Mean nearest-neighbour distance and density of crystals of four elements from calculation

We calculated the mean nearest-neighbour distance and density of 7 crystals of four elements with SevenNet-l3i5 in SevenNet 0.13.0, and the table collects the results. The mean atomic mass needs no calculation beyond the formula itself.

```
crystal             mean nearest-neighbour distance (Å)  mean atomic mass (u)  density (g/cm³)
KScSiO4 (P6_3)                                    1.868                  25.2             2.39
NaSr2LiH6 (Fm-3m)                                 2.081                  21.1             2.83
Mg4ZrTiO8 (C2/m)                                  2.011                  26.0             3.71
V2MnFeO7 (C2)                                     1.823                  29.5             3.74
Sr2TiNbO6 (I4/m)                                  2.136                  41.2             5.30
Ba2MnCdO4 (P4/mmm)                                2.245                  63.3             5.87
Hf2Ti3CN4 (R3m)                                   2.184                  56.9             8.88
```

The largest mean nearest-neighbour distance belongs to Ba2MnCdO4, at 2.245 Å. The smallest belongs to V2MnFeO7, at 1.823 Å. Comparing any two crystals, the one with the higher density usually has the larger mean nearest-neighbour distance too. For V2MnFeO7 and NaSr2LiH6, the density is 3.74 g/cm³ and 2.83 g/cm³, and the mean nearest-neighbour distance is 1.823 Å and 2.081 Å. Here the crystal with the higher density has the smaller mean nearest-neighbour distance, against the tendency.